Volume per atom, minimum direct gap and density in crystals that contain antimony

Calculated with PBE in VASP 6.6.1: volume per atom, minimum direct gap and density of 16 crystals that contain antimony.

```
crystal             volume per atom (Å³)  minimum direct gap (eV)  density (g/cm³)
AlSbO3 (R-3c)                      10.74                      1.9              6.1
Pb4BiSb3O14 (R-3m)                 14.87                      1.3              8.3
Ca6SbAsN2 (Fm-3m)                  22.45                      0.6              3.4
Al5InSb6 (Cm)                      31.18                      0.7              4.4
Zr2Co2BiSb (R3m)                   19.48                      1.0              9.0
NaNbSb2O6 (P4mm)                   14.93                      1.3              5.1
Al2BiSb (R3m)                      31.82                      0.2              5.0
LaAl2SbO6 (R32)                    10.97                      1.9              6.2
Al6SbAsP4 (Cm)                     22.69                      0.8              2.9
B2SbP (P3m1)                       14.97                      1.1              4.8
CuSbS2 (Pnma)                      21.29                      0.8              4.9
OsSbP (Pmn2_1)                     18.34                      1.0             10.4
Al6GaBSb8 (P-42m)                  28.57                      0.5              4.4
AgSbO2 (Pmc2_1)                    15.50                      1.1              7.0
Al3SbP2 (Cc)                       23.56                      1.2              3.1
KSbP2O8 (R-3)                      14.84                      3.1              3.3
```

Al2BiSb has the largest volume per atom in the table, 31.82 Å³. AlSbO3 has the smallest, 10.74 Å³. Sorting by minimum direct gap brings out an inverse trend. A larger minimum direct gap generally means a smaller volume per atom. Against the trend, Al3SbP2 has a larger minimum direct gap than Zr2Co2BiSb, 1.2 eV against 1.0 eV, and a volume per atom that is larger, 23.56 Å³ against 19.48 Å³. Mean volume per atom: 13.64 Å³ for the 6 crystals that contain oxygen, 23.43 Å³ for the others.

These results say nothing about whether each crystal can be made. A few exist only on paper.